**Computed Debye temperature, Poisson's ratio and lattice parameter a of crystals with the cubic perovskite structure**

Calculated with PET-OMAD-S in UPET 0.3.1, the Debye temperature, Poisson's ratio and lattice parameter a of 10 crystals with the cubic perovskite structure are collected in the table below.

```
crystal  elastic Debye temperature (K)  Poisson's ratio   a (Å)
PbTiO3                           479.1           0.2782  3.9199
SrTaO3                           428.6           0.3268  4.0176
CaSnO3                           564.0           0.2718  4.0195
SnPbO3                           412.9           0.2791  4.0738
HfPbO3                           400.8           0.2835  4.1091
BaSnO3                           495.9           0.2333  4.1258
SrZrO3                           559.0           0.2617  4.1278
PbZrO3                           420.6           0.2939  4.1396
CsPbCl3                          156.2           0.3269  5.6170
RbSnI3                           114.3           0.3081  6.1091
```

In most cases, the crystals whose Debye temperature is higher have a lower Poisson's ratio. Not every pair follows this. For SrTaO3, the Debye temperature is higher than for HfPbO3 (428.6 K against 400.8 K), but the Poisson's ratio is higher (0.3268 against 0.2835). Another such case involves CaSnO3 and BaSnO3. Although the Debye temperature of CaSnO3 (564.0 K) is higher than that of BaSnO3 (495.9 K), the Poisson's ratio of CaSnO3 is higher, at 0.2718 compared with 0.2333.